# Elastic constant C33, Debye temperature and longitudinal speed of sound of crystals of three elements

The 9 crystals of three elements in the table come with their elastic constant C33, Debye temperature and longitudinal speed of sound. These are PBEsol results from VASP.

```
crystal            C33 (GPa)  elastic Debye temperature (K)  longitudinal speed of sound (km/s)
TlTcO4 (I4_1/a)         33.5                          155.9                               2.483
Zn3CdSe4 (P3m1)        115.2                          239.9                               4.093
LiRuP (P-62m)          145.0                          505.4                               6.446
SrFeO2 (P4/mmm)        157.9                          531.0                               6.319
Al2BAs3 (P3m1)         193.1                          416.5                               5.985
ScGaN2 (P3m1)          196.0                          505.1                               7.109
AlRu2Mo3 (P4/mmm)      313.8                          470.6                               6.393
YScN2 (P4/nmm)         372.6                          723.1                               8.393
TiNbC2 (P-3m1)         658.8                          754.8                               8.797
```

Of all entries, TiNbC2 has the highest elastic constant C33, 658.8 GPa. TlTcO4 has the lowest one, 33.5 GPa. In this table, longitudinal speed of sound and elastic constant C33 tend to rise together. LiRuP breaks the pattern when set beside Al2BAs3. Its longitudinal speed of sound is higher (6.446 km/s against 5.985 km/s). Its elastic constant C33, however, is lower (145.0 GPa against 193.1 GPa).